Crystals of space group Pm-3m: mean nearest-neighbour distance, Poisson's ratio and transverse speed of sound

Below are 19 crystals of space group Pm-3m. We calculated their mean nearest-neighbour distance, Poisson's ratio and transverse speed of sound with MACE-MPA-0, using MACE. No calculation is needed for the mean atomic mass. The formula gives it.

| crystal | mean nearest-neighbour distance (Å) | mean atomic mass (u) | Poisson's ratio | transverse speed of sound (km/s) |
|---|---|---|---|---|
| LaB6 | 1.87 | 29.1 | 0.280 | 4.7 |
| MgZn3O4 | 2.16 | 35.6 | 0.309 | 3.6 |
| ZrTi3N4 | 2.18 | 36.4 | 0.272 | 4.8 |
| Ti3InN4 | 2.19 | 39.3 | 0.285 | 4.5 |
| Sc3InN4 | 2.28 | 38.2 | 0.202 | 5.1 |
| ZnCd3O4 | 2.34 | 58.3 | 0.339 | 2.5 |
| Ca3ZnO4 | 2.36 | 31.2 | 0.240 | 4.2 |
| Sc3GaN | 2.37 | 43.7 | 0.191 | 4.6 |
| Ca3MnO4 | 2.38 | 29.9 | 0.221 | 4.6 |
| Sc3AlN | 2.39 | 35.2 | 0.196 | 4.8 |
| Sc3InN | 2.42 | 52.7 | 0.188 | 4.0 |
| Sc3TlN | 2.43 | 70.7 | 0.193 | 3.5 |
| Yb4SO3 | 2.51 | 96.5 | 0.300 | 2.2 |
| Yb4S3O | 2.73 | 100.5 | 0.272 | 2.0 |
| Mg3PbS4 | 2.74 | 51.0 | 0.261 | 2.8 |
| GaIn3As4 | 2.82 | 89.2 | 0.312 | 2.1 |
| Ge4Te3S | 2.94 | 88.2 | 0.241 | 2.4 |
| La4As3N | 3.01 | 99.3 | 0.229 | 2.7 |
| Te | 3.20 | 127.6 | 0.389 | 1.2 |

The transverse speed of sound spans from 1.2 km/s for Te to 5.1 km/s for Sc3InN4. As a rule, a higher transverse speed of sound comes with a lower mean atomic mass. There may be exceptions.

The trend is not strict. For Sc3InN4 the transverse speed of sound is 5.1 km/s, for Ca3MnO4 it is 4.6 km/s. So Sc3InN4 has the higher transverse speed of sound. But the mean atomic mass of Sc3InN4 (38.2 u) is higher than that of Ca3MnO4 (29.9 u). There is a further exception. Sc3GaN has a higher transverse speed of sound than MgZn3O4, 4.6 km/s against 3.6 km/s. Its mean atomic mass, however, is higher. The values are 43.7 u for Sc3GaN and 35.6 u for MgZn3O4. Take the 4 crystals that contain sulfur. On average, their transverse speed of sound is 2.4 km/s. The other crystals average 3.8 km/s. In the series Sc3AlN 4.8 km/s, Sc3GaN 4.6 km/s, Sc3InN 4.0 km/s, Sc3TlN 3.5 km/s, one element is replaced by the next one down its group. Each time, the transverse speed of sound decreases.